Comparing formation energy and band gap in crystals of space group R3m that contain fluorine

Here we have 13 crystals of space group R3m that contain fluorine, and for each one the table lists the formation energy and band gap, all calculated with PBE in Quantum ESPRESSO 7.5.

| crystal | formation energy (eV/atom) | band gap (eV) |
|---|---|---|
| SrHfO2F2 | -3.527 | 4.688 |
| Cs2Ga2Cl3F3 | -1.976 | 3.119 |
| HfPbO2F2 | -2.811 | 3.466 |
| Cs2GaTlCl3F3 | -1.745 | 1.268 |
| Hg2PF | -0.385 | 0.000 |
| BaHfO2F2 | -3.413 | 4.678 |
| CaHfO2F2 | -3.573 | 4.630 |
| Cs2Tl2Cl3F3 | -1.802 | 2.204 |
| Y2ClF | -1.979 | 0.000 |
| Hg2AsF | -0.405 | 0.000 |
| Sr2ClF3 | -3.550 | 5.847 |
| Ca2ClF3 | -3.558 | 5.939 |
| Hg2NF | 0.163 | 0.000 |

Look at this series, where one element moves down its group and nothing else changes: CaHfO2F2 4.630 eV, SrHfO2F2 4.688 eV, BaHfO2F2 4.678 eV. The band gap goes up at some steps and down at others. On the whole, band gap and formation energy pull in opposite directions, in the sense that crystals whose band gap is larger mostly have a lower formation energy. Not every pair fits. With 1.268 eV, Cs2GaTlCl3F3 has a larger band gap than Y2ClF (0.000 eV), and still its formation energy of -1.745 eV/atom is higher than that of Y2ClF, -1.979 eV/atom. If you put SrHfO2F2 next to CaHfO2F2, you see the tendency fail again. The band gap of SrHfO2F2 is larger (4.688 eV against 4.630 eV), but its formation energy (-3.527 eV/atom) is higher than that of CaHfO2F2 (-3.573 eV/atom). On average, the 3 crystals that contain mercury come to a band gap of 0.000 eV, while the remaining crystals average 3.584 eV.